### Mean nearest-neighbour distance and shear modulus for crystals that contain sulfur

Calculated values (MACE-MPA-0, MACE) of the mean nearest-neighbour distance and shear modulus are tabulated for 12 crystals that contain sulfur.

| crystal | structure | mean nearest-neighbour distance (Å) | shear modulus (GPa) |
|---|---|---|---|
| Sc3CuTeSeS3 | P-6 | 2.397 | 4.69 |
| Mg3Se2S | I-4m2 | 2.544 | 18.25 |
| Ba2AlOsS6 | Fm-3m | 2.593 | 18.35 |
| Pb5SeS4 | C2/m | 3.011 | 24.00 |
| Cu2ZnSnS4 | I-42m | 2.341 | 25.53 |
| Zn2SeS | P3m1 | 2.395 | 28.90 |
| La4TeS3O4 | Cm | 2.349 | 33.26 |
| Mg6ZnCdS8 | P-1 | 2.604 | 40.13 |
| TaNb3S8 | Cmmm | 2.431 | 45.09 |
| Nb5Se3S | Cm | 2.625 | 49.98 |
| NiS | rock salt | 2.370 | 53.54 |
| Ta5NbFe2S12 | P321 | 2.371 | 75.38 |

No tendency linking the mean nearest-neighbour distance to the shear modulus can be made out from these values. Split by whether they contain niobium, the crystals give mean shear moduli of 56.82 GPa (3 crystals) and 27.41 GPa (the rest).